## Computed values of mean nearest-neighbour distance and surface energy for films that contain tantalum

The table below lists the mean nearest-neighbour distance and surface energy of 14 films that contain tantalum, as calculated with PET-MAD-S 1.6 in UPET 0.3.1.

```
crystal,crystal structure,film,mean nearest-neighbour distance (Å),surface energy (J/m²)
HfTa2NbO8(010),Imm2,7.0 Å,1.956,0.98
TaAlO4(010),Pbcn,5.6 Å,1.798,0.99
ZrTaCN(110),P4/mmm,9.0 Å,2.171,1.37
TaCu(11-20),R-3m,6.9 Å,2.602,2.00
TaMoN2(10-10),P-3m1,7.5 Å,2.113,2.13
TaMoCN(11-20),P3m1,8.8 Å,2.088,2.43
TiTaSi4(110),F222,6.2 Å,2.474,2.66
TaNb3AsP3(010),Cm,5.0 Å,2.467,2.66
TaMo(010),Cmmm,7.0 Å,2.730,2.68
TiTaAlC(11-20),R3m,6.1 Å,2.235,2.81
Ta2VW3(010),Cmmm,6.8 Å,2.699,3.07
TaFeP(001),Pnma,10.3 Å,2.337,3.08
TiTaRe2(110),Heusler,4.5 Å,2.584,3.22
TaW6(001),C2/m,14.0 Å,2.686,3.92
```

As a rule, those crystals whose mean nearest-neighbour distance is larger also have a surface energy that is higher. Not every pair follows the trend. TaCu(11-20), whose mean nearest-neighbour distance is larger than that of TiTaAlC(11-20) (2.602 Å versus 2.235 Å), has a surface energy of 2.00 J/m², which is lower than the 2.81 J/m² found for TiTaAlC(11-20). The mean nearest-neighbour distance is largest for TaMo(010), with 2.730 Å, and smallest for TaAlO4(010), with 1.798 Å. Although the mean nearest-neighbour distance of TaCu(11-20) (2.602 Å) is close to that of TiTaRe2(110) (2.584 Å), the two differ markedly in surface energy, with 2.00 J/m² and 3.22 J/m².